For 13 crystals of space group Amm2, I calculated the longitudinal speed of sound, transverse speed of sound and shear modulus with MACE-MPA-0 in MACE. The results are in the table below.

```
crystal       longitudinal speed of sound (km/s)  transverse speed of sound (km/s)  shear modulus (GPa)
Hf2Ta3N5                                   6.124                               3.2                148.7
ScNb2VB4                                   8.520                               4.9                145.8
Sc2ZrRu3P3                                 6.726                               3.5                 85.7
BaSrZr2O6                                  6.538                               3.7                 76.4
Mn5ZnIr2                                   4.006                               2.4                 69.7
La2Al4Ag3Au3                               4.014                               2.2                 41.3
La2Al4Ni3Ag3                               4.565                               2.4                 39.5
La3Rh3Sn2Sb                                4.022                               2.0                 35.8
KTi2AlO6                                   6.917                               3.7                 34.4
Ca8Bi3SbO2                                 4.230                               2.6                 31.7
ScZrAgHg5                                  2.883                               1.4                 22.1
LaTaCoAu                                   3.172                               1.4                 22.1
Cu6BiSbTe8                                 2.984                               1.3                  9.7
```

In the table, ScNb2VB4 has the highest transverse speed of sound and Cu6BiSbTe8 the lowest transverse speed of sound, with values of 4.9 km/s and 1.3 km/s respectively. Crystals with a higher longitudinal speed of sound tend, on the whole, to have a higher transverse speed of sound as well. An exception can be seen in La3Rh3Sn2Sb, whose longitudinal speed of sound (4.022 km/s) is higher than that of Mn5ZnIr2 (4.006 km/s), while its transverse speed of sound (2.0 km/s) is lower than that of Mn5ZnIr2 (2.4 km/s).